**Results for crystals of space group Pm: densities of states near the Fermi level**

The values in the table come from LDA calculations in PySCF and give the densities of states near the Fermi level of 7 crystals of space group Pm. We use crystal structures that were relaxed beforehand with PBE+D3(BJ). The mean atomic mass in the table is not a result of the calculations but follows from the formula. Not every crystal here is known to exist outside of calculations, and this kind of calculation cannot settle whether it can be made.

```
crystal     mean atomic mass (u)  DOS within 0.2 eV of the Fermi level (states/eV per atom)
TaMoS4                        68                                                      0.426
ReMoS4                        68                                                      0.444
NbMoSe2S2                     68                                                      0.434
ZrSnSe2S2                     72                                                      0.206
ReWS4                         83                                                      0.419
HfPtTe2S2                    115                                                      0.199
HfSnTe2Se2                   118                                                      0.269
```

In most cases, a crystal with a higher density of states near the Fermi level has a lower mean atomic mass. An exception is ReWS4: its density of states near the Fermi level of 0.419 states/eV per atom is higher than that of ZrSnSe2S2 (0.206 states/eV per atom), while its mean atomic mass of 83 u is higher than that of ZrSnSe2S2 (72 u). The mean density of states near the Fermi level is 0.435 states/eV per atom among the 3 crystals that contain molybdenum and 0.273 states/eV per atom among the others. The density of states near the Fermi level ranges from 0.199 states/eV per atom for HfPtTe2S2 to 0.444 states/eV per atom for ReMoS4.